**Maximum shift of a host atom and density of states near the Fermi level of point defects in crystals that contain aluminium**

Below are the maximum shift of a host atom and density of states near the Fermi level of 11 point defects in crystals that contain aluminium, all computed with PBE using VASP.

| crystal | crystal structure | defect | max. shift of a host atom (Å) | DOS within 0.4 eV of the Fermi level (states/eV per atom) |
|---|---|---|---|---|
| AlCu2Ag | P3m1 | Cu-on-Al antisite, cell of 36 atoms | 0.049 | 0.33 |
| CaAl2InAs | P3m1 | As-on-Ca antisite, cell of 30 atoms | 0.268 | 0.41 |
| AlCu | R-3m | Cu-on-Al antisite, cell of 32 atoms | 0.056 | 0.35 |
| Al3Ag | C2/m | Al vacancy (next to 4 Ag and 8 Al), cell of 35 atoms | 0.105 | 0.38 |
| ZrAl3 | I4/mmm | B interstitial, cell of 33 atoms | 0.496 | 0.31 |
| Al10WMo | P312 | Al vacancy (site 2 of 5), cell of 35 atoms | 0.137 | 0.28 |
| AlGaAsN | P3m1 | Ga-on-Al antisite (site 1 of 3), cell of 36 atoms | 0.737 | 0.16 |
| Al4CuIr | I422 | B interstitial, cell of 25 atoms | 0.439 | 0.35 |
| Nb2AlC | P6_3/mmc | Nb interstitial, cell of 33 atoms | 1.771 | 0.41 |
| ZrAlB4 | Pmmm | Zr-on-Al antisite, cell of 24 atoms | 0.034 | 0.17 |
| AlRu | CsCl type | Ru vacancy, cell of 31 atoms | 0.015 | 0.74 |

The Nb interstitial in Nb2AlC has the largest maximum shift of a host atom in the table, 1.771 Å, and the Ru vacancy in AlRu the smallest maximum shift of a host atom, 0.015 Å. There is no clear link between maximum shift of a host atom and density of states near the Fermi level here.